Listed below are ionisation energy and minimum direct gap of 14 single layers. All values were calculated with r2SCAN using VASP. Before these calculations, all structures had been relaxed with rev-vdW-DF2.

```
crystal,ionisation energy (eV),minimum direct gap (eV)
B3P2N,4.532,1.19
WTe2,4.806,1.21
PbO,4.821,3.12
WMoTe4,4.896,1.20
BAs,5.122,1.00
PbSb2Te4,5.239,1.20
WSe2,5.275,1.74
SnO,5.687,3.22
WS2,5.888,2.01
BN,6.050,5.40
MoS2,6.119,1.86
PbSeO3,6.215,4.33
PbCl2,7.675,4.11
MoO3,8.852,2.89
```

The largest minimum direct gap is that of BN, at 5.40 eV, and the smallest is that of BAs, at 1.00 eV. As a rule, though not in every case, the crystals with a larger minimum direct gap also have a higher ionisation energy. PbO and WSe2 go against this tendency. The minimum direct gap of PbO is 3.12 eV and that of WSe2 is 1.74 eV, but the ionisation energy of PbO, 4.821 eV, is lower than that of WSe2, 5.275 eV. Split by whether they contain tellurium, the crystals give mean minimum direct gaps of 1.20 eV for the 3 that do and 2.81 eV for the others.